Calculated volume per atom, shear modulus and elastic constant C12, crystals of the Cu3Au type

The table below lists the volume per atom, shear modulus and elastic constant C12 of 8 crystals of the Cu3Au type, all calculated with MACE-MPA-0 in MACE 0.3.16.

```
crystal	volume per atom (Å³)	shear modulus (GPa)	C12 (GPa)
ScZr3	23.1	31.86	62.30
Zn3Au	15.4	19.59	77.66
YSn3	26.3	18.09	54.14
ScIn3	23.3	25.28	43.05
Cu3Pt	13.0	57.35	134.22
Ni3Au	12.7	75.77	142.81
YPb3	29.1	12.44	43.27
Al3Fe	14.0	52.55	100.82
```

- The table showed a tendency for the shear modulus to be lower in crystals whose volume per atom was larger.
- One case ran the other way: ScZr3, with the larger volume per atom (23.1 Å³ against 15.4 Å³ for Zn3Au), had a shear modulus of 31.86 GPa, higher than the 19.59 GPa of Zn3Au.
- At the top of the range for volume per atom stood YPb3 with 29.1 Å³, and at the bottom stood Ni3Au with 12.7 Å³.